Calculated longitudinal speed of sound and mean nearest-neighbour distance of crystals of space group P1

For 14 crystals of space group P1 we collect here the longitudinal speed of sound and mean nearest-neighbour distance, obtained from calculations with PBEsol in the unnamed code. The mean atomic mass is included for reference. It comes from the formula, not from the calculations. Not every crystal considered here need be one that can be made. Some exist only on paper, and calculations of this kind cannot settle the question.

```
crystal       longitudinal speed of sound (km/s)  mean nearest-neighbour distance (Å)  mean atomic mass (u)
Mg4Si2GeSnN8                                8.16                                1.869                    29
ZrTiV2O8                                    7.24                                1.872                    31
Mg4SiGeSn2N8                                7.30                                1.928                    34
TaV3O10                                     6.10                                1.741                    35
Si4SnC                                      7.04                                2.028                    41
AlGaCu2SeS3                                 5.48                                2.284                    50
AlInCu2SeS3                                 5.07                                2.311                    56
Ga3In2AsN4                                  5.83                                2.049                    57
Ge3SnSe2S6                                  2.98                                2.268                    57
Ge3Se4O2                                    3.36                                2.053                    63
AlTlCu2SeS3                                 4.49                                2.321                    67
MgGa2Te3Se                                  3.22                                2.541                    89
GaInAg2TeSe3                                3.58                                2.522                    96
MgZnCd2Te3Se                                3.52                                2.591                    97
```

In this set, no crystal exceeds Mg4Si2GeSnN8 in longitudinal speed of sound (8.16 km/s), and none falls below Ge3SnSe2S6 (2.98 km/s). The mean atomic mass and the longitudinal speed of sound broadly run against each other: where the mean atomic mass is higher, the longitudinal speed of sound is usually lower. One exception is GaInAg2TeSe3: its mean atomic mass of 96 u is higher than that of Ge3SnSe2S6 (57 u), but its longitudinal speed of sound, 3.58 km/s, is higher than the 2.98 km/s of Ge3SnSe2S6. The 8 crystals that contain selenium have a mean longitudinal speed of sound of 3.96 km/s, the others one of 6.95 km/s. Along AlGaCu2SeS3 5.48 km/s, AlInCu2SeS3 5.07 km/s, AlTlCu2SeS3 4.49 km/s, in which one element descends its group of the periodic table, the longitudinal speed of sound goes down with every step.